# Point defects in crystals that contain cadmium compared by maximum atomic spin moment and maximum gap near the Fermi level

For 9 point defects in crystals that contain cadmium we give the maximum atomic spin moment and maximum gap near the Fermi level. All values were computed with r2SCAN using VASP 6.6.1.

| crystal | crystal structure | defect | max. spin moment of an atom (μB) | max. gap near the Fermi level (eV) |
|---|---|---|---|---|
| MnCdSe2 | Cm | H interstitial, cell of 33 atoms | 4.40 | 1.19 |
| ZnCd3Se4 | P-43m | V-doped, cell of 32 atoms | 2.47 | 0.63 |
| CdSe | wurtzite | 12.5% Ti | 1.54 | 1.43 |
| CdS | wurtzite | Ge-doped, cell of 48 atoms | 0.52 | 0.62 |
| MgCd3O4 | Amm2 | Ag-doped, cell of 32 atoms | 0.33 | 0.42 |
| ZnCdTe2 | Cm | Sb-doped, cell of 32 atoms | 0.29 | 0.61 |
| Mg2ZnCdS4 | R3m | Mg vacancy (site 2 of 2), cell of 31 atoms | 0.29 | 2.23 |
| MgCdSn2O6 | R3 | Bi-doped, cell of 40 atoms | 0.15 | 1.14 |
| In2CdO4 | spinel | 6.25% Mg | 0.07 | 1.57 |

The extremes of maximum gap near the Fermi level are the Mg vacancy in Mg2ZnCdS4 with 2.23 eV and Ag-doped MgCd3O4 with 0.42 eV. The maximum gap near the Fermi level does not follow the maximum atomic spin moment in any evident way in these data.